### The net spin moment per atom and volume per atom of crystals of space group Pmmn

In the table that follows, 9 crystals of space group Pmmn are listed together with their net spin moment per atom and volume per atom, as calculated with PBE+U in VASP. The column of mean atomic masses is derived from the formulae and does not depend on the calculations.

| crystal | net moment per atom (μB) | volume per atom (Å³) | mean atomic mass (u) |
|---|---|---|---|
| SrTi2Mn2O9 | 0.429 | 12.0 | 31.2 |
| BaTi2Mn2O9 | 0.429 | 12.3 | 34.8 |
| CaTi2Mn2O9 | 0.429 | 12.5 | 27.8 |
| LaVNi2O7 | 0.000 | 13.4 | 38.1 |
| LiNb2VO8 | 0.000 | 13.4 | 31.0 |
| EuAl6Ni3 | 0.704 | 16.1 | 49.0 |
| K4NaMnO4 | 0.400 | 19.6 | 29.8 |
| Eu3Pd6Sn5 | 1.520 | 22.4 | 120.6 |
| Eu3Ag2Pd4Sb5 | 1.528 | 24.0 | 121.9 |

In general, a higher mean atomic mass is accompanied by a larger net spin moment per atom, although the relation is not strict. An exception is provided by LaVNi2O7 and CaTi2Mn2O9. The mean atomic mass is higher for LaVNi2O7, at 38.1 u compared with 27.8 u, yet the net spin moment per atom of LaVNi2O7 is smaller, at 0.000 μB compared with 0.429 μB. Averaged over the 3 crystals that contain europium, the net spin moment per atom amounts to 1.251 μB. For the rest of the table the corresponding mean is 0.281 μB.